**Computed Young's modulus and mean nearest-neighbour distance across crystals of space group P6/mmm**

Calculations with r2SCAN in the unnamed code gave the Young's modulus and mean nearest-neighbour distance shown here. The set covers 12 crystals of space group P6/mmm.

\begin{tabular}{lrr}
\hline
crystal & Young's modulus (GPa) & mean nearest-neighbour distance (Å) \\
\hline
Sc & 79.6 & 3.06 \\
NaAu2 & 60.3 & 2.80 \\
LaCu2 & 47.0 & 2.70 \\
Ti & 176.5 & 2.70 \\
CaCu5 & 117.9 & 2.55 \\
MgCu2 & 106.3 & 2.53 \\
LaAg3B2 & 131.3 & 2.48 \\
LaRu3B2 & 265.5 & 2.34 \\
HfBe5 & 295.1 & 2.23 \\
ZrB2 & 540.9 & 2.07 \\
ZrNbB4 & 538.0 & 2.04 \\
MoO3 & 276.7 & 1.90 \\
\hline
\end{tabular}

A larger mean nearest-neighbour distance usually goes with a lower Young's modulus in this table. Compare Ti and MgCu2. Ti has the larger mean nearest-neighbour distance, 2.70 Å against 2.53 Å. Its Young's modulus, 176.5 GPa, is still higher than the 106.3 GPa of MgCu2. The Young's modulus spans from 47.0 GPa for LaCu2 to 540.9 GPa for ZrB2.